Each row of the table is one of 13 crystals of space group I-4m2, and the columns give its Debye temperature, density and Poisson's ratio. The numbers were calculated in UPET with PET-MAD-S 1.6.

| crystal | elastic Debye temperature (K) | density (g/cm³) | Poisson's ratio |
|---|---|---|---|
| In3SbAs2 | 217.39 | 5.6 | 0.30 |
| In3Sb2P | 218.68 | 5.4 | 0.29 |
| GaSb | 239.90 | 6.8 | 0.29 |
| KGaF4 | 286.17 | 3.3 | 0.27 |
| Zn5TeSe2S2 | 291.75 | 5.0 | 0.29 |
| Ga3SbAs2 | 297.95 | 5.4 | 0.24 |
| Mg3Be2Se4S | 337.95 | 3.4 | 0.30 |
| Al3SbAs2 | 339.05 | 3.9 | 0.26 |
| Al2GaP3 | 488.53 | 2.9 | 0.25 |
| Zr2Hf2CN2 | 510.73 | 9.9 | 0.20 |
| GaB2P3 | 731.98 | 3.6 | 0.19 |
| AlB2P3 | 799.47 | 2.7 | 0.20 |
| B3PN2 | 1324.98 | 3.3 | 0.17 |

Not every group series is regular. In Al3SbAs2 0.26, Ga3SbAs2 0.24, In3SbAs2 0.30, with one element moving down its group, the Poisson's ratio does not rise or fall steadily. The Debye temperature and the Poisson's ratio mostly move in opposite directions: a higher Debye temperature usually comes with a lower Poisson's ratio.

Mg3Be2Se4S and KGaF4 are an example where the tendency fails: the Debye temperature of Mg3Be2Se4S is higher (337.95 K against 286.17 K), and still its Poisson's ratio, 0.30, is higher than the 0.27 found for KGaF4. If you separate the 3 crystals that contain boron from the others, their mean Poisson's ratio is 0.19, against 0.27 for the remainder.